Results for crystals of two elements: band gaps

We calculated the band gaps of 11 crystals of two elements. The calculations used LDA and were run in Quantum ESPRESSO. The structures used here were relaxed with r2SCAN+D3(BJ) before these calculations were made. The mean atomic mass column is not computed. It is fixed by the chemical formula.

```
crystal           band gap (eV)  mean atomic mass (u)
Ba2N (R-3m)                0.00                  96.2
CuTe (Pmmn)                0.00                  95.6
CuTe (NiAs type)           0.00                  95.6
TiS2 (CdI2 type)           0.00                  37.3
CoO2 (CdI2 type)           0.00                  30.3
RuSe2 (Pa-3)               0.29                  86.3
TeI (Aea2)                 0.83                 127.2
WSe2 (R3m)                 0.97                 113.9
CuI (P3m1)                 1.45                  95.2
ZnSe (P4/nmm)              1.47                  72.2
CF4 (C2/c)                 9.19                  17.6
```

The mean atomic mass does not follow the band gap in any clear way here.

Calculated with LDA, band gaps tend to fall below measured values.